Ionisation energy, minimum direct gap and electron affinity of films with (10-10) faces

Listed here are 7 films with (10-10) faces together with their ionisation energy, minimum direct gap and electron affinity. The values were computed with HSE06 in VASP. Before these calculations, the structures were relaxed with r2SCAN, which is not the method used here.

| crystal | crystal structure | film | ionisation energy (eV) | minimum direct gap (eV) | electron affinity (eV) |
|---|---|---|---|---|---|
| InN(10-10) | wurtzite | 6.1 Å | 5.71 | 1.336 | 4.4 |
| InSb(10-10) | wurtzite | 8.0 Å | 4.96 | 1.345 | 3.7 |
| MgTe(10-10) | NiAs type | 18.1 Å | 6.10 | 2.081 | 4.3 |
| AlAs(10-10) | wurtzite | 13.9 Å | 5.76 | 2.383 | 3.6 |
| Al5GaN6(10-10) | P31m | 4.7 Å | 6.11 | 3.126 | 3.0 |
| ScAl2GaO6(10-10) | P-3m1 | 5.4 Å | 7.44 | 3.869 | 3.6 |
| Li2SnF6(10-10) | P-31m | 17.5 Å | 10.58 | 7.824 | 2.8 |

In general, the ionisation energy is higher where the minimum direct gap is larger. An exception is found in InSb(10-10) and InN(10-10): the minimum direct gap of InSb(10-10) is larger (1.345 eV against 1.336 eV), but its ionisation energy of 4.96 eV is lower than the 5.71 eV of InN(10-10). The ionisation energy ranges from 4.96 eV for InSb(10-10) to 10.58 eV for Li2SnF6(10-10).